Below are 7 crystals of space group Fm-3m with their density, band gap and volume per atom. We computed them with r2SCAN, using VASP 6.6.1.

| crystal | density (g/cm³) | band gap (eV) | volume per atom (Å³) |
|---|---|---|---|
| Mo3Si | 8.90 | 0.000 | 14.737 |
| Nb3In | 8.61 | 0.000 | 18.978 |
| Rb2SnF6 | 4.06 | 6.546 | 18.321 |
| Cs2SnF6 | 4.33 | 6.686 | 21.233 |
| ZrSn2PbO6 | 7.16 | 2.153 | 14.647 |
| K2SnF6 | 3.48 | 6.478 | 16.466 |
| Sr2GaOsO6 | 7.29 | 0.717 | 12.104 |

Down the group, the band gap rises at each step: K2SnF6 6.478 eV, Rb2SnF6 6.546 eV, Cs2SnF6 6.686 eV. Where the band gap is larger, the density is usually lower. Compare Cs2SnF6 and K2SnF6. Cs2SnF6 has a larger band gap (6.686 eV, against 6.478 eV for K2SnF6), but a higher density (4.33 g/cm³, against 3.48 g/cm³). For the 3 crystals that contain fluorine, the band gap averages 6.570 eV. The remaining crystals average 0.718 eV.